The table lists change in volume per atom, maximum gap near the Fermi level and distance to the site's neighbours for 7 point defects in crystals that contain cadmium. All values were calculated with vdW-DF-cx in SIESTA.

| crystal | crystal structure | defect | change in volume (%) | max. gap near the Fermi level (eV) | mean distance to neighbours (Å) |
|---|---|---|---|---|---|
| CaCd2P2 | P-3m1 | 16.7% S | 0.98 | 0.78 | 2.86 |
| CdS | wurtzite | Cl-doped, cell of 36 atoms | 1.80 | 1.20 | 2.75 |
| CdI2 | P3m1 | 4.17% Se | -1.02 | 1.90 | 2.72 |
| Cd2TeSe | R3m | S-doped, cell of 28 atoms | -0.97 | 0.20 | 2.56 |
| ZnCd3S4 | P-43m | Li-doped, cell of 32 atoms | 0.04 | 1.52 | 2.42 |
| Zn4CdSe2S3 | R3m | P-doped, cell of 30 atoms | -1.08 | 1.26 | 2.31 |
| Cd4SiGeO8 | P3m1 | 12.5% F | 3.55 | 0.54 | 1.69 |

Distance to the site's neighbours does not follow maximum gap near the Fermi level in any clear way here. Distance to the site's neighbours ranges from 1.69 Å for Cd4SiGeO8 with 12.5% F up to 2.86 Å for CaCd2P2 with 16.7% S.